For 6 crystals of space group Immm that contain palladium, the table reports Debye temperature, longitudinal speed of sound and shear modulus as obtained from calculations with MACE-MPA-0. These calculations were carried out in MACE 0.3.16.

| crystal | elastic Debye temperature (K) | longitudinal speed of sound (km/s) | shear modulus (GPa) |
|---|---|---|---|
| Fe3Pd | 381 | 5.34 | 62.99 |
| CoPd2Si6 | 258 | 5.60 | 19.10 |
| PdRh2 | 391 | 5.40 | 97.76 |
| MnFeNi5Pd | 472 | 5.99 | 93.42 |
| Ni2Pd | 390 | 5.31 | 72.95 |
| Ni5Pd2 | 407 | 5.48 | 77.74 |

Of the crystals listed, PdRh2 has the highest shear modulus, at 97.76 GPa. The lowest shear modulus belongs to CoPd2Si6, at 19.10 GPa. Where the Debye temperature is higher, the shear modulus is usually higher as well. MnFeNi5Pd runs against this tendency when compared with PdRh2. Its Debye temperature is higher, with 472 K as opposed to 391 K. Its shear modulus, however, is lower, with 93.42 GPa as opposed to 97.76 GPa.